**Calculated ionisation energy, band gap and electron affinity of films with (110) faces**

LDA calculations in GPAW gave the ionisation energy, band gap and electron affinity listed here for 9 films with (110) faces. Structures: relaxed with PBEsol before these calculations.

```
crystal,crystal structure,film,ionisation energy (eV),band gap (eV),electron affinity (eV)
SiO2(110),C222_1,4.4 Å,8.37,5.93,2.440
AlSb(110),zinc blende,4.4 Å,5.33,1.36,3.976
SnS(110),Pnma,9.4 Å,5.26,0.67,4.587
ZnBeO2(110),I-42d,6.0 Å,6.66,2.71,3.945
GaN(110),zinc blende,4.8 Å,5.89,1.29,4.605
CdSe(110),zinc blende,8.6 Å,5.90,1.23,4.666
TiSnS4(110),Imma,5.0 Å,6.20,0.66,5.539
MgSiAs2(110),I-42d,10.5 Å,5.37,0.90,4.476
GaCuSe2(110),I-42d,5.9 Å,5.36,0.65,4.707
```

The band gap mostly falls as the electron affinity rises: a larger electron affinity tends to come with a smaller band gap. Compare GaN(110) and MgSiAs2(110): the electron affinity is 4.605 eV against 4.476 eV, so larger for GaN(110), but the band gap of GaN(110), 1.29 eV, is larger than the 0.90 eV of MgSiAs2(110). CdSe(110) and SnS(110) form one more exception, as CdSe(110) has the larger electron affinity of the two (4.666 eV and 4.587 eV) but a larger band gap (1.23 eV and 0.67 eV). TiSnS4(110) has the largest electron affinity in the table, 5.539 eV, and SiO2(110) the smallest, 2.440 eV.